### Elastic constant C33, formation energy, elastic constant C44 and longitudinal speed of sound of crystals of space group P3m1

9 crystals of space group P3m1. Columns: elastic constant C33, formation energy, elastic constant C44 and longitudinal speed of sound. Values calculated with PBEsol, run in VASP 6.6.1.

| crystal | C33 (GPa) | formation energy (eV/atom) | C44 (GPa) | longitudinal speed of sound (km/s) |
|---|---|---|---|---|
| InNi2AuBi | 157.0 | −0.0767 | 43.27 | 3.71 |
| AlB2As3 | 258.5 | 0.0392 | 58.25 | 6.55 |
| In2NiCu2Au | 237.3 | −0.0674 | 34.21 | 4.11 |
| ZrTa3Al2C2 | 314.7 | −0.6144 | 143.71 | 5.91 |
| TaVMoP3 | 434.6 | −0.8806 | 201.77 | 6.92 |
| MgZn2HgS4 | 124.9 | −0.7747 | 17.31 | 4.53 |
| Cd6TeSe3S2 | 82.5 | −0.5276 | 12.64 | 3.61 |
| TiWC | 484.6 | −0.5155 | 103.71 | 6.22 |
| GeSn2Te2Se | 56.3 | −0.2615 | 35.25 | 3.53 |

- The highest elastic constant C33 belongs to TiWC (484.6 GPa) and the lowest to GeSn2Te2Se (56.3 GPa).
- Crystals with a higher longitudinal speed of sound mostly have a higher elastic constant C33 as well.
- AlB2As3 and ZrTa3Al2C2 go against the trend. Longitudinal speed of sound: 6.55 km/s and 5.91 km/s. Elastic constant C33: 258.5 GPa and 314.7 GPa, so the elastic constant C33 of AlB2As3 is lower.